## Table of formation energy and mean nearest-neighbour distance for crystals that contain indium

This table lists the formation energy and mean nearest-neighbour distance of 10 crystals that contain indium, calculated with optB88-vdW in SIESTA. The mean atomic mass column comes straight from the chemical formula, not from the calculations.

```json
[
  {"crystal": "NaIn (Fd-3m)", "mean atomic mass (u)": 68.91, "formation energy (eV/atom)": -0.197, "mean nearest-neighbour distance (Å)": 3.227},
  {"crystal": "Ca2InAgSe4 (I-42m)", "mean atomic mass (u)": 77.34, "formation energy (eV/atom)": -1.125, "mean nearest-neighbour distance (Å)": 2.700},
  {"crystal": "AlGaIn2B2As6 (Cm)", "mean atomic mass (u)": 66.46, "formation energy (eV/atom)": -0.101, "mean nearest-neighbour distance (Å)": 2.282},
  {"crystal": "InAg3 (Cu3Au type)", "mean atomic mass (u)": 109.61, "formation energy (eV/atom)": -0.005, "mean nearest-neighbour distance (Å)": 3.003},
  {"crystal": "InAgNCl (R3m)", "mean atomic mass (u)": 68.04, "formation energy (eV/atom)": -0.238, "mean nearest-neighbour distance (Å)": 2.474},
  {"crystal": "In5As3P2 (R3m)", "mean atomic mass (u)": 86.08, "formation energy (eV/atom)": -0.217, "mean nearest-neighbour distance (Å)": 2.630},
  {"crystal": "InAg (CsCl type)", "mean atomic mass (u)": 111.34, "formation energy (eV/atom)": 0.060, "mean nearest-neighbour distance (Å)": 3.055},
  {"crystal": "Sc3InN4 (Cmmm)", "mean atomic mass (u)": 38.21, "formation energy (eV/atom)": -1.820, "mean nearest-neighbour distance (Å)": 2.254},
  {"crystal": "La2ScInO6 (R3)", "mean atomic mass (u)": 53.36, "formation energy (eV/atom)": -3.345, "mean nearest-neighbour distance (Å)": 2.165},
  {"crystal": "In4As3P (Amm2)", "mean atomic mass (u)": 89.38, "formation energy (eV/atom)": -0.234, "mean nearest-neighbour distance (Å)": 2.647}
]
```

Crystals with a higher mean atomic mass tend to have a higher formation energy as well. Compare Ca2InAgSe4 with AlGaIn2B2As6. Although the mean atomic mass of Ca2InAgSe4 is higher (77.34 u against 66.46 u), its formation energy is lower, at -1.125 eV/atom against -0.101 eV/atom.

In4As3P breaks the pattern too when set against NaIn. Its mean atomic mass is higher (89.38 u compared with 68.91 u), but the formation energy of In4As3P (-0.234 eV/atom) is lower than that of NaIn (-0.197 eV/atom). Among these, InAg has the highest formation energy (0.060 eV/atom) and La2ScInO6 has the lowest formation energy (-3.345 eV/atom).